For 10 crystals that contain silicon, the formation energy and longitudinal speed of sound listed in the table are results of calculations carried out with MACE 0.3.16 at the MACE-MPA-0+D3(BJ) level.

| crystal | structure | formation energy (eV/atom) | longitudinal speed of sound (km/s) |
|---|---|---|---|
| SiC5N8 | R-3m | 0.7923 | 11.869 |
| Si2PbN4 | Imma | -0.1948 | 7.489 |
| Ti4Ni4Si3Ge | P-43m | -0.7239 | 6.697 |
| Zr3Si3N8 | P-6 | -1.1798 | 5.652 |
| SiGe2SnO8 | Pmmm | -2.0691 | 8.062 |
| SnSiO4 | Cmmm | -2.2942 | 8.460 |
| Si2GeSnO8 | Immm | -2.3126 | 8.880 |
| Si3SnO8 | Immm | -2.5428 | 9.614 |
| Al2Ga2SiO8 | C2/m | -2.7074 | 8.254 |
| MgSc2SiO6 | P-6m2 | -3.1437 | 8.019 |

The formation energies do not follow the longitudinal speeds of sound in any recognisable way across these crystals. The 6 crystals that contain oxygen have a mean formation energy of -2.5116 eV/atom, compared with -0.3266 eV/atom for the remainder. Of the crystals in the table, SiC5N8 has the highest formation energy, at 0.7923 eV/atom, while MgSc2SiO6 has the lowest, at -3.1437 eV/atom.